### Basal-plane product of resistivity and mean free path and minimum optical phonon frequency of crystals of space group R-3m that contain silicon

For 8 crystals of space group R-3m that contain silicon, the basal-plane product of resistivity and mean free path and minimum optical phonon frequency were calculated with r2SCAN in the unnamed code. The results are listed in the table below.

| crystal | basal-plane product of resistivity and mean free path (×10⁻¹⁶ Ω m²) | min. optical phonon at Γ (cm⁻¹) |
|---|---|---|
| HfNbSi2 | 12.598 | 136.7 |
| TiTaSi2 | 11.496 | 164.9 |
| TaSiC2 | 11.850 | 152.1 |
| ZrTaSi2 | 13.503 | 138.6 |
| SrSi2 | 65.590 | 129.2 |
| ZrMoSi2 | 12.246 | 137.5 |
| CaSi2 | 50.614 | 169.7 |
| ZrNbSi2 | 13.346 | 161.2 |

The minimum optical phonon frequency is highest for CaSi2 (169.7 cm⁻¹) and lowest for SrSi2 (129.2 cm⁻¹). Knowing the minimum optical phonon frequency of a crystal in this table does not allow a useful estimate of its basal-plane product of resistivity and mean free path.